# Density and volume per atom of crystals that contain gold

This table holds the calculated density and volume per atom of 9 crystals that contain gold. The calculations were done in UPET at the PET-OMat-S level. Keep in mind that the mean atomic mass comes from the chemical formula, not from the calculations.

| crystal | structure | density (g/cm³) | volume per atom (Å³) | mean atomic mass (u) |
|---|---|---|---|---|
| AuPt3 | Cu3Au type | 20.13 | 16.132 | 195.6 |
| MgAu3 | P6_3/mmc | 14.38 | 17.762 | 153.8 |
| AuPd | CsCl type | 15.14 | 16.634 | 151.7 |
| CoAu3Sn4 | P2/m | 10.71 | 21.791 | 140.6 |
| Ag4AuBi | C2 | 11.60 | 19.976 | 139.6 |
| GaIn3Ag3Au | Amm2 | 9.50 | 20.424 | 116.8 |
| In3Ni2Au | Cmmm | 9.46 | 19.283 | 109.8 |
| CoNiAuSn | Pmmm | 12.19 | 14.751 | 108.3 |
| ScZnAu | Cmcm | 9.20 | 18.485 | 102.4 |

Of all crystals here, ScZnAu comes out with the lowest density, 9.20 g/cm³. At the other end is AuPt3, with 20.13 g/cm³. On the whole, a higher mean atomic mass tends to come with a higher density. This does not hold for CoAu3Sn4 and CoNiAuSn. The mean atomic mass of CoAu3Sn4 is higher (140.6 u against 108.3 u), but its density of 10.71 g/cm³ is lower than the 12.19 g/cm³ of CoNiAuSn. Why is CoAu3Sn4 the less dense one when its atoms are heavier? Because the volume per atom of CoAu3Sn4 is 21.791 Å³, compared with 14.751 Å³ for CoNiAuSn, and this difference outweighs the difference in mass.